Table of mean nearest-neighbour distance, ionisation energy, minimum direct gap and surface energy for films with (110) faces

I ran LDA calculations in CP2K 2026.2 for 11 films with (110) faces, and the table gives the mean nearest-neighbour distance, ionisation energy, minimum direct gap and surface energy that came out of them.

| crystal | crystal structure | film | mean nearest-neighbour distance (Å) | ionisation energy (eV) | minimum direct gap (eV) | surface energy (J/m²) |
|---|---|---|---|---|---|---|
| AlAgSe2(110) | I-42d | 4.2 Å | 2.3835 | 6.199 | 2.9 | 0.443 |
| ZrO2(110) | I4_1/amd | 7.1 Å | 1.9820 | 6.179 | 3.2 | 1.915 |
| InN(110) | zinc blende | 3.6 Å | 2.0420 | 5.830 | 1.2 | 1.388 |
| CdSe(110) | zinc blende | 4.3 Å | 2.5504 | 5.814 | 1.9 | 0.375 |
| GaAgSe2(110) | I-42d | 8.4 Å | 2.4114 | 5.729 | 1.4 | 0.440 |
| MgO(110) | zinc blende | 6.4 Å | 1.9049 | 5.591 | 2.9 | 1.665 |
| GaP(110) | zinc blende | 9.6 Å | 2.3209 | 5.420 | 1.6 | 1.019 |
| Cd2SeS(110) | P4/mmm | 5.5 Å | 2.6418 | 5.412 | 1.5 | 0.383 |
| ZnTe(110) | zinc blende | 12.8 Å | 2.5784 | 5.209 | 1.8 | 0.419 |
| BAs(110) | zinc blende | 22.0 Å | 2.0336 | 5.195 | 1.5 | 1.899 |
| PbSnS2(110) | P4/mmm | 11.8 Å | 2.6005 | 4.478 | 0.9 | 0.263 |

The mean nearest-neighbour distance ranges from 1.9049 Å for MgO(110) to 2.6418 Å for Cd2SeS(110). A larger mean nearest-neighbour distance usually goes with a lower surface energy here. The tendency does not hold for ZrO2(110) and MgO(110). The mean nearest-neighbour distance of ZrO2(110) is 1.9820 Å and that of MgO(110) is 1.9049 Å, but the surface energy of ZrO2(110), 1.915 J/m², is higher than the 1.665 J/m² of MgO(110).